Calculations with SevenNet-0+D3(BJ) in SevenNet 0.13.0 were carried out for 8 crystals of space group Cmm2 that contain selenium, and the resulting density, lattice parameter c and lattice parameter b are collected in the table.

```
crystal        density (g/cm³)   c (Å)   b (Å)
ZnGa2Se2S2               4.580  5.4545  7.6003
ZnAl2Se2S2               3.710  5.4994  7.5336
Sc2ZnSe2S2               3.486  5.5187  8.2366
Zn3CdSe2S2               4.910  5.6553  7.9945
Zn2BeCdTe2Se2            5.522  5.7389  8.3894
MgZn2CdTe2Se2            5.097  6.1014  8.5890
Zn2CdHgTe2Se2            6.228  6.2163  8.6574
ZrHfTi2Se8               5.723  7.4316  8.8245
```

A larger lattice parameter b mostly goes together with a larger lattice parameter c in this table. A counterexample is given by ZnGa2Se2S2 and ZnAl2Se2S2. Although ZnGa2Se2S2 has the larger lattice parameter b (7.6003 Å against 7.5336 Å), a smaller lattice parameter c is obtained for it (5.4545 Å against 5.4994 Å). When only the 4 crystals that contain sulfur are considered, the mean lattice parameter c is 5.5320 Å. The rest average 6.3720 Å. The largest lattice parameter c in the table is found for ZrHfTi2Se8 (7.4316 Å), and the smallest lattice parameter c for ZnGa2Se2S2 (5.4545 Å).